Here are 11 crystals that contain cobalt with their maximum atomic spin moment and volume per atom. The values come from PBE calculations run in VASP.

\begin{tabular}{lrr}
\hline
crystal & max. spin moment of an atom (μB) & volume per atom (Å³) \\
\hline
Mn2Co3Pd3 (P-4m2) & 3.75 & 13.4 \\
Y3Cr3Co5Sn4 (P6\_3mc) & 2.54 & 17.8 \\
CoNi3Pt8 (Pm-3m) & 2.05 & 16.0 \\
Co21AuPd6 (P4/mmm) & 1.85 & 12.2 \\
Nb2CoRu (P4/mmm) & 1.33 & 15.3 \\
Ti2V2Co5Ru3 (P6\_3/mmc) & 1.12 & 13.3 \\
Ti6Al7Co3 (Pmm2) & 0.34 & 14.7 \\
Ti4Co4Sn7 (I4/mmm) & 0.00 & 17.5 \\
SrIn4Co (Pmma) & 0.00 & 24.0 \\
Sc2Co5B4 (Pbam) & 0.00 & 9.9 \\
CoNi2P3 (Cmc2\_1) & 0.00 & 12.2 \\
\hline
\end{tabular}

A similar volume per atom doesn't mean a similar maximum atomic spin moment here. Mn2Co3Pd3 and Ti2V2Co5Ru3 have 13.4 Å³ and 13.3 Å³, but 3.75 μB and 1.12 μB. The volume per atom and the maximum atomic spin moment don't appear to be related in any obvious way here.